**Maximum gap near the Fermi level and maximum atomic spin moment across point defects in crystals that contain oxygen**

For 19 point defects in crystals that contain oxygen, the maximum gap near the Fermi level and maximum atomic spin moment were calculated with MS2 using VASP, and the results are collected below. Before these calculations, all structures had been relaxed with PBE.

```
crystal      crystal structure                                      defect  max. gap near the Fermi level (eV)  max. spin moment of an atom (μB)
LiIO3                     P6_3            F interstitial, cell of 31 atoms                                3.34                              0.10
MgSiO3                    Imm2                                    16.7% Al                                4.62                              0.10
HfSiO4                   F-43m                  Ga-doped, cell of 24 atoms                                4.86                              0.11
NaAlSi2O6                 C2/c                Na vacancy, cell of 39 atoms                                5.59                              0.15
YTaO4                     P2/c                  Hf-doped, cell of 24 atoms                                3.99                              0.25
MgCO3                     R-3c                                       25% B                                4.60                              0.28
CsNaH2O2                    Pm                Na vacancy, cell of 47 atoms                                2.87                              0.29
MgHf2ZnO6                   R3                Mg vacancy, cell of 39 atoms                                3.87                              0.36
SiO2                        C2                  Ag-doped, cell of 24 atoms                                3.90                              0.38
Li2MgPbP2O8                P-3                                     12.5% N                                2.39                              0.57
LaYTa2O8                    P2                                    12.5% Cl                                3.97                              0.63
ZrHf3O8                     P1  Hf vacancy (site 1 of 3), cell of 23 atoms                                2.88                              0.67
ZnWO4                     P2/c                  Cu-doped, cell of 24 atoms                                0.99                              0.72
KNbO3                     P4mm                Nb vacancy, cell of 29 atoms                                1.77                              0.81
ScTaO4                  I4_1md                Ta vacancy, cell of 35 atoms                                1.98                              0.86
HfGeO4                    Cmmm                Ge vacancy, cell of 23 atoms                                2.24                              0.88
CaZrNb2O8                   C2  Nb vacancy (site 1 of 2), cell of 23 atoms                                1.43                              0.89
Co3O4                    Fd-3m            N interstitial, cell of 29 atoms                                0.58                              2.62
LaCr2BO6                   R32         Cr-on-La antisite, cell of 40 atoms                                1.81                              2.69
```

The maximum gap near the Fermi level mostly falls as the maximum atomic spin moment rises. MgCO3 with 25% B does not fit this tendency. Its maximum atomic spin moment is larger than that of the F interstitial in LiIO3 (0.28 μB against 0.10 μB), yet its maximum gap near the Fermi level is larger (4.60 eV against 3.34 eV). The same break in the trend shows up for LaYTa2O8 with 12.5% Cl and the Na vacancy in CsNaH2O2. Although LaYTa2O8 with 12.5% Cl has the larger maximum atomic spin moment of the two (0.63 μB versus 0.29 μB), its maximum gap near the Fermi level (3.97 eV) is larger than that of the Na vacancy in CsNaH2O2 (2.87 eV). For the 4 crystals that contain silicon, the mean maximum atomic spin moment is 0.18 μB, while the other crystals average 0.84 μB.